Results for crystals that contain mercury: effective hole mass and minimum direct gap

The table lists effective hole mass and minimum direct gap for 11 crystals that contain mercury, all calculated with GLLB-SC in GPAW 26.7.0. The structures used here came from an earlier relaxation with PBEsol.

| crystal | hole mass (mₑ) | minimum direct gap (eV) |
|---|---|---|
| ZnHgS2 (P3m1) | 0.34 | 1.353 |
| ZnHgSeS (R3m) | 0.19 | 0.972 |
| BeHgS2 (R3m) | 0.47 | 1.917 |
| CdHgSnSe4 (I-4) | 0.21 | 1.052 |
| HgPb5Te5S (Cm) | 0.39 | 1.401 |
| MgCdHgTe3 (P3m1) | 0.16 | 0.901 |
| Zn2HgS3 (P3m1) | 0.42 | 1.731 |
| Zn2HgS3 (I-4m2) | 0.34 | 2.024 |
| Mg2HgS3 (P3m1) | 0.48 | 2.377 |
| ZnCd2HgSe4 (P-4m2) | 0.17 | 0.873 |
| MgHgS2 (P-4m2) | 0.48 | 2.435 |

A tendency showed between minimum direct gap and effective hole mass: the two mostly rose together. The comparison of Zn2HgS3 (I-4m2) with Zn2HgS3 (P3m1) ran the other way. With 2.024 eV against 1.731 eV, Zn2HgS3 (I-4m2) had the larger minimum direct gap, yet its effective hole mass of 0.34 mₑ was smaller than the 0.42 mₑ of Zn2HgS3 (P3m1). A mean effective hole mass of 0.39 mₑ was found for the 8 crystals that contain sulfur, and of 0.18 mₑ for the others.